## Minimum direct gap, surface energy and ionisation energy for films with (100) faces

This page collects calculated minimum direct gap, surface energy and ionisation energy for 6 films with (100) faces. The calculations used PBEsol as implemented in Quantum ESPRESSO.

| crystal | crystal structure | film | minimum direct gap (eV) | surface energy (J/m²) | ionisation energy (eV) |
|---|---|---|---|---|---|
| HfO2(100) | rutile | 7.2 Å | 4.04 | 1.446 | 7.56 |
| TiGeO4(100) | Pmn2_1 | 5.8 Å | 2.96 | 1.269 | 7.97 |
| In5SbAs2P2(100) | I-4m2 | 8.6 Å | 0.67 | 0.540 | 4.75 |
| Ga2In3SbAs4(100) | Imm2 | 8.5 Å | 0.72 | 0.523 | 4.73 |
| InAgSe2(100) | P4/nmm | 7.9 Å | 0.35 | 0.434 | 4.69 |
| HfMoO5(100) | Pmn2_1 | 7.7 Å | 2.36 | 0.299 | 7.06 |

There is a general tendency for the minimum direct gap to be larger in crystals where the ionisation energy is higher. Compare TiGeO4(100) and HfO2(100): the ionisation energy of TiGeO4(100) is higher (7.97 eV against 7.56 eV), while its minimum direct gap of 2.96 eV is smaller than the 4.04 eV of HfO2(100). The 3 crystals that contain indium have a mean ionisation energy of 4.72 eV, the others one of 7.53 eV.